The table lists 9 crystals of two elements with their Debye temperature, heat capacity at 300 K and volume per atom. All values come from PBEsol calculations run in Quantum ESPRESSO.

| crystal | elastic Debye temperature (K) | isobaric heat capacity at 300 K (J/(K·mol of atoms)) | volume per atom (Å³) |
|---|---|---|---|
| BeO (P4_2/mnm) | 1137.90 | 13 | 7.15 |
| Ga2O3 (R-3c) | 603.50 | 19 | 9.69 |
| TiAl2 (Cmcm) | 563.59 | 23 | 15.80 |
| InN (rock salt) | 498.05 | 22 | 12.49 |
| MgCu2 (cubic Laves) | 401.36 | 24 | 13.83 |
| SrSi2 (I4_1/amd) | 397.35 | 23 | 22.01 |
| RuTe2 (Pnnm) | 339.01 | 24 | 22.76 |
| AgAu (P4/mmm) | 201.41 | 25 | 16.74 |
| SrLi (CsCl type) | 186.91 | 25 | 36.76 |

Put the heat capacity at 300 K next to the Debye temperature. Where the heat capacity at 300 K is higher, the Debye temperature is mostly lower. TiAl2 and InN break the pattern. The heat capacity at 300 K of TiAl2 is higher: 23 J/(K·mol of atoms) against 22 J/(K·mol of atoms). But its Debye temperature is higher: 563.59 K against 498.05 K.